Ionisation energy and in-plane Young's modulus for single layers

I calculated the ionisation energy and in-plane Young's modulus of 12 single layers with PBEsol, using GPAW 26.7.0, and put the results in the table below.

```
crystal,ionisation energy (eV),in-plane Young's modulus (N/m)
BiSbTe2S,5.18,51.8
LiBr,7.31,9.4
AlB3P4,5.27,99.4
ZnHgI4,5.95,21.3
BN,5.90,276.8
ScBiTeSe2,5.88,64.4
CaZnCl4,7.91,30.1
ScCl3,8.13,19.4
AsTeCl,5.73,43.7
BiCl3,7.68,6.5
NaBiCl4,7.47,15.2
NiBr2,5.74,48.7
```

The ionisation energy and the in-plane Young's modulus run against each other fairly well: a higher ionisation energy mostly means a lower in-plane Young's modulus, with some exceptions. I'd point to BN and BiSbTe2S as one exception. The ionisation energy is 5.90 eV for BN and 5.18 eV for BiSbTe2S, while the in-plane Young's modulus is 276.8 N/m for BN and 51.8 N/m for BiSbTe2S, so the in-plane Young's modulus of BN is higher despite its higher ionisation energy.

I get the highest in-plane Young's modulus for BN, 276.8 N/m, and the lowest in-plane Young's modulus for BiCl3, 6.5 N/m. BN and ScBiTeSe2 have nearly the same ionisation energy (5.90 eV and 5.88 eV), but their in-plane Young's modulus differs clearly: 276.8 N/m against 64.4 N/m.